For each of 12 films that contain barium, the table shows the mean nearest-neighbour distance and surface energy. These are calculated values (PET-OMAD-S, UPET).

| crystal | crystal structure | film | mean nearest-neighbour distance (Å) | surface energy (J/m²) |
|---|---|---|---|---|
| BaCSNCl(010) | P2_1/m | 9.3 Å | 1.9508 | 0.26 |
| BaSrZr2O6(100) | I-42m | 8.8 Å | 2.1303 | 1.18 |
| Ba2PbO4(001) | I4/mmm | 13.3 Å | 2.3024 | 0.60 |
| Ba2ScTaS6(11-20) | R-3 | 14.1 Å | 2.5113 | 0.49 |
| BaIr2P2(101) | I4/mmm | 11.3 Å | 2.5164 | 1.06 |
| BaCaSi4(110) | C222_1 | 6.5 Å | 2.6076 | 0.65 |
| Ba2Si3Ge(010) | Imm2 | 7.1 Å | 2.6617 | 0.73 |
| BaAgAs(11-20) | P6_3/mmc | 9.1 Å | 2.7848 | 0.72 |
| BaAl4(100) | I4/mmm | 6.9 Å | 2.8211 | 0.79 |
| BaSrPI(11-20) | R3m | 6.9 Å | 3.0484 | 0.59 |
| Ba2InBi(110) | Amm2 | 3.6 Å | 3.2336 | 0.41 |
| BaLu2Zr(11-20) | P-6m2 | 5.2 Å | 3.2404 | 0.77 |

Knowing the surface energy of a crystal in this table says little about its mean nearest-neighbour distance. Ba2PbO4(001) and BaSrPI(11-20) have nearly the same surface energy (0.60 J/m² and 0.59 J/m²) but clearly different mean nearest-neighbour distance (2.3024 Å and 3.0484 Å).